Maximum shift of a host atom and outward shift of the neighbours for a set of point defects in crystals that contain silicon

This table gives maximum shift of a host atom and outward shift of the neighbours for 18 point defects in crystals that contain silicon. None of these values are measured. They come from MACE-MPA-0 calculations carried out in MACE.

```
crystal	crystal structure	defect	max. shift of a host atom (Å)	mean outward shift of neighbours (Å)
Si9Ge	I-4m2	Ge-on-Si antisite (site 4 of 5), cell of 50 atoms	0.0	0.03
SiC	wurtzite	C vacancy, cell of 35 atoms	0.1	-0.05
Co3NiSi8	Cmmm	Si vacancy (next to 3 Co and 1 Ni), cell of 23 atoms	0.1	0.05
SiGeSn2O8	Immm	Ge-on-Sn antisite, cell of 24 atoms	0.1	-0.09
Si3N4	Fd-3m	Si vacancy (4-fold site), cell of 27 atoms	0.1	0.13
SiGe7Sn4	P3m1	Sn-on-Ge antisite (site 1 of 7), cell of 36 atoms	0.2	0.13
NiSi3P4	Fmm2	Si-on-Ni antisite, +0.75% biaxial strain in the (110) plane, cell of 32 atoms	0.2	0.15
Si6SnPb	R3m	Si-on-Sn antisite, cell of 32 atoms	0.2	-0.17
Ge2SiN4	P2_1/m	Si vacancy, cell of 27 atoms	0.2	0.01
Mg2SiGeN4	I-4	Si vacancy, cell of 39 atoms	0.2	0.18
Al2SiO5	Pnma	O vacancy (next to 1 Si), cell of 31 atoms	0.2	-0.22
SnSiO4	Cmmm	Sn-on-Si antisite, cell of 24 atoms	0.2	0.19
MgSiAs2	I-42d	Mg-on-Si antisite, cell of 32 atoms	0.2	0.15
Ti2SiGe	P2/m	Ge vacancy, cell of 23 atoms	0.3	-0.06
Ti2Si3C5	P3m1	Si vacancy (site 1 of 3), cell of 29 atoms	0.5	0.42
Si2Ge3Sn	P3m1	Sn vacancy, cell of 23 atoms	0.6	-0.46
Mg14SiBi	Amm2	Mg vacancy (site 5 of 7), cell of 31 atoms	0.7	-0.04
SiO2	C2	Si vacancy (site 3 of 4), cell of 23 atoms	1.2	0.01
```

In this table there is no clear relation between the outward shift of the neighbours and the maximum shift of a host atom.